We look at 11 crystals that contain rubidium in this table. The density and band gap were calculated with PBEsol, using Quantum ESPRESSO.

\begin{tabular}{lrrr}
\hline
crystal & structure & density (g/cm³) & band gap (eV) \\
\hline
RbKBi4 & I-4m2 & 7.5 & 0.000 \\
Rb4Cl3F & Pm-3m & 3.0 & 4.541 \\
RbZrBr3 & P6\_3/mmc & 4.6 & 0.000 \\
RbCuAgBr4 & I-4m2 & 4.0 & 0.000 \\
RbOs2C6 & Fd-3m & 5.2 & 0.000 \\
RbTiCuN2 & P-4m2 & 4.6 & 0.815 \\
Rb3SbBr6 & Fm-3m & 3.4 & 2.767 \\
RbSbO3 & cubic perovskite & 6.4 & 0.000 \\
RbKNiF6 & F-43m & 3.5 & 1.783 \\
Rb2NaRhF6 & Fm-3m & 4.5 & 1.898 \\
RbIn6Au4 & P-6m2 & 10.3 & 0.000 \\
\hline
\end{tabular}

- Crystals with a larger band gap tend to have a lower density.
- The tendency does not always hold. For RbTiCuN2 the band gap is 0.815 eV, for RbCuAgBr4 it is 0.000 eV. The density of RbTiCuN2 is 4.6 g/cm³, which is higher than the 4.0 g/cm³ of RbCuAgBr4.
- Among the crystals that contain fluorine, 3 in all, the mean density is 3.7 g/cm³. Among the others it is 5.8 g/cm³.